Maximum zone-centre phonon frequency without LO shift, density and minimum optical phonon frequency in crystals that contain zirconium

For 11 crystals that contain zirconium, the maximum zone-centre phonon frequency without LO shift, density and minimum optical phonon frequency given below were obtained from PBE calculations performed in the unnamed plane-wave code.

| crystal | structure | max. phonon at Γ, no LO shift (cm⁻¹) | density (g/cm³) | min. optical phonon at Γ (cm⁻¹) |
|---|---|---|---|---|
| ZrSn2Pb3O9 | P-3m1 | 787 | 8.49 | -118.2 |
| ZrHfSi2 | P2_1/m | 392 | 7.75 | 111.7 |
| ZrZn2 | cubic Laves | 264 | 7.29 | 95.7 |
| ZrHfSn2O6 | P4/mmm | 738 | 6.95 | -172.2 |
| ZrCrN2 | P-3m1 | 551 | 6.58 | 163.3 |
| LiZrNbCo | Pmm2 | 491 | 6.54 | -35.9 |
| Zr2N2O | P2_1/m | 660 | 5.82 | -41.5 |
| Ba4MgZr5O15 | Cmmm | 814 | 5.69 | -212.3 |
| ZrCuSi2 | P4/nmm | 349 | 5.61 | 137.5 |
| SrCaZr2O6 | Pmm2 | 738 | 4.62 | 77.4 |
| ZrTiO4 | P2/c | 780 | 4.29 | 114.1 |

The density shows no systematic dependence on the maximum zone-centre phonon frequency without LO shift among these crystals. Although the maximum zone-centre phonon frequency without LO shift of ZrSn2Pb3O9 (787 cm⁻¹) is close to that of ZrTiO4 (780 cm⁻¹), the density is 8.49 g/cm³ for ZrSn2Pb3O9 and 4.29 g/cm³ for ZrTiO4.

A negative value in the phonon frequency table represents an imaginary frequency and shows that the structure, as given, is not stable. Calculations of this kind do not establish whether all of these crystals can be made, and some of them exist only on paper.